Using SIESTA and PBE, I worked out the formation energy and volume per atom of 9 crystals of space group R3m. The results are gathered in the table.

```
crystal     formation energy (eV/atom)  volume per atom (Å³)
Si3GeSnC3                        0.428                  14.4
Nb2Si3C5                        -0.006                  12.1
GaIn3As4                        -0.271                  28.6
Li4ZnRh2Pb                      -0.290                  15.0
MnHgSe2                         -0.377                  28.2
Al4AsP2N                        -0.549                  19.0
AlCdAuO4                        -1.172                  13.0
ZnCdO2                          -1.310                  14.6
MgScGaO4                        -2.717                  11.7
```

The formation energies range from -2.717 eV/atom for MgScGaO4 up to 0.428 eV/atom for Si3GeSnC3. There is no obvious pattern connecting the formation energy with the volume per atom in this set. The 3 crystals that contain oxygen average -1.733 eV/atom in formation energy. The remaining ones average -0.178 eV/atom.